**Density and volume per atom of crystals that contain zinc**

For this exercise I calculated the density and volume per atom of 13 crystals that contain zinc with PBEsol, running VASP, and collected the results in the table below. The mean atomic mass column is taken from the formula, not from the calculations.

```
crystal       structure  mean atomic mass (u)  density (g/cm³)  volume per atom (Å³)
MgZnO2            F-43m                  30.4             4.26                  11.9
KErZnH6            P3m1                  30.9             5.19                   9.9
Zn2SiSnO6        P2_1/c                  37.4             6.43                   9.6
CaZr2ZnO6        P4/mmm                  38.4             4.67                  13.6
ZnCr4FeS8         F-43m                  41.8             4.07                  17.1
MgZn2SnO4            P1                  42.2             5.35                  13.1
HfZn2SiO6        P2_1/c                  43.3             7.43                   9.7
ZnCu             P4/mmm                  64.5             8.66                  12.4
Mg3Zn5Te8            Pm                  88.8             4.93                  29.9
Zn6Te5Se           Cmmm                  92.4             6.97                  22.0
ZnCd2HgTe4          I-4                 125.1             6.38                  32.6
ZnCd3Au4           R-3m                 148.8            13.99                  17.7
ZnCdPb10Te12       C2/m                 157.5             8.17                  32.0
```

No crystal in the table has a volume per atom above that of ZnCd2HgTe4 (32.6 Å³) or below that of Zn2SiSnO6 (9.6 Å³). As a rule, where the mean atomic mass is higher, the volume per atom is larger too.

There are exceptions, such as HfZn2SiO6 and CaZr2ZnO6: HfZn2SiO6 has the higher mean atomic mass (43.3 u against 38.4 u), yet its volume per atom is smaller (9.7 Å³ against 13.6 Å³). The 4 crystals that contain tellurium have a mean volume per atom of 29.1 Å³. For the others the mean is 12.8 Å³.